**The band gap and effective electron mass of crystals that contain arsenic**

I ran PBEsol calculations in CP2K for 13 crystals that contain arsenic, and the table below gives the band gap and effective electron mass that came out of them. The geometries come from an earlier relaxation with r2SCAN, not from these calculations. The mean atomic mass is listed only for reference, since it follows from the formula rather than from the calculations.

```json
[
  {"crystal": "Al2In3As3P2 (Cm)", "band gap (eV)": 0.75, "electron mass (mₑ)": 0.060, "mean atomic mass (u)": 68.5},
  {"crystal": "Al5AsP3N (Imm2)", "band gap (eV)": 1.17, "electron mass (mₑ)": 0.267, "mean atomic mass (u)": 31.7},
  {"crystal": "Li2SbAsO6 (R3)", "band gap (eV)": 3.21, "electron mass (mₑ)": 0.456, "mean atomic mass (u)": 30.7},
  {"crystal": "AlGa3As3P (Amm2)", "band gap (eV)": 0.80, "electron mass (mₑ)": 0.064, "mean atomic mass (u)": 61.5},
  {"crystal": "BaBiAsO6 (P312)", "band gap (eV)": 1.92, "electron mass (mₑ)": 0.443, "mean atomic mass (u)": 57.5},
  {"crystal": "InAsO4 (P3_121)", "band gap (eV)": 2.38, "electron mass (mₑ)": 0.375, "mean atomic mass (u)": 42.3},
  {"crystal": "Sr4As2O (I4/mmm)", "band gap (eV)": 1.06, "electron mass (mₑ)": 0.233, "mean atomic mass (u)": 73.8},
  {"crystal": "Na2AsPH8O10 (Pm)", "band gap (eV)": 4.30, "electron mass (mₑ)": 0.634, "mean atomic mass (u)": 14.5},
  {"crystal": "Sr2Ca2As2O (Cmm2)", "band gap (eV)": 1.10, "electron mass (mₑ)": 0.254, "mean atomic mass (u)": 60.2},
  {"crystal": "LiAsF6 (R-3)", "band gap (eV)": 5.47, "electron mass (mₑ)": 1.005, "mean atomic mass (u)": 24.5},
  {"crystal": "NaAsBrN (R3m)", "band gap (eV)": 0.92, "electron mass (mₑ)": 0.487, "mean atomic mass (u)": 48.0},
  {"crystal": "Ca4As2O (I4/mmm)", "band gap (eV)": 1.09, "electron mass (mₑ)": 0.255, "mean atomic mass (u)": 46.6},
  {"crystal": "Al3AsP2 (P-4m2)", "band gap (eV)": 1.28, "electron mass (mₑ)": 0.299, "mean atomic mass (u)": 36.3}
]
```

The largest effective electron mass belongs to LiAsF6 and the smallest effective electron mass belongs to Al2In3As3P2, with values of 1.005 mₑ and 0.060 mₑ. The mean atomic mass tends to move opposite to the effective electron mass, in the sense that crystals whose effective electron mass is larger mostly have a lower mean atomic mass. Not every pair fits, though. NaAsBrN has an effective electron mass of 0.487 mₑ and Al5AsP3N one of 0.267 mₑ, so NaAsBrN is the one with the larger effective electron mass, and still its mean atomic mass of 48.0 u is higher than the 31.7 u of Al5AsP3N. Calculations of this kind don't show whether all of these crystals can actually be made, and some of them exist only on paper.